### Computed minimum direct gap, electron affinity and ionisation energy across films that contain aluminium

The table below lists minimum direct gap, electron affinity and ionisation energy for 7 films that contain aluminium, all calculated at the HSE06@PBE level with GPAW. These results rest on structures relaxed earlier with r2SCAN.

```
crystal          crystal structure    film  minimum direct gap (eV)  electron affinity (eV)  ionisation energy (eV)
TaAlO4(100)                   C2/m  17.4 Å                    5.830                    3.10                     8.8
AlGa2N3(100)                  Imm2   7.9 Å                    3.202                    3.43                     6.5
AlGaAsP(11-20)                P3m1   5.9 Å                    1.759                    4.21                     5.9
AlAs(110)              zinc blende  16.1 Å                    2.244                    4.03                     5.7
AlGaSbAs(11-20)               P3m1   4.2 Å                    2.293                    3.46                     5.7
AlIn2As3(100)                I-4m2   4.2 Å                    2.262                    3.33                     5.6
AlGa4As5(100)                 Imm2   6.0 Å                    1.144                    4.60                     5.5
```

Among these crystals, TaAlO4(100) has the largest minimum direct gap (5.830 eV) and AlGa4As5(100) the smallest (1.144 eV). Crystals with a larger minimum direct gap mostly have a smaller electron affinity, though not in every case. Against this trend, AlGa2N3(100) has a larger minimum direct gap than AlIn2As3(100) (3.202 eV and 2.262 eV), but its electron affinity of 3.43 eV is larger than the 3.33 eV of AlIn2As3(100). Averaged over the 4 crystals that contain gallium, the minimum direct gap is 2.099 eV, compared with 3.445 eV for all others.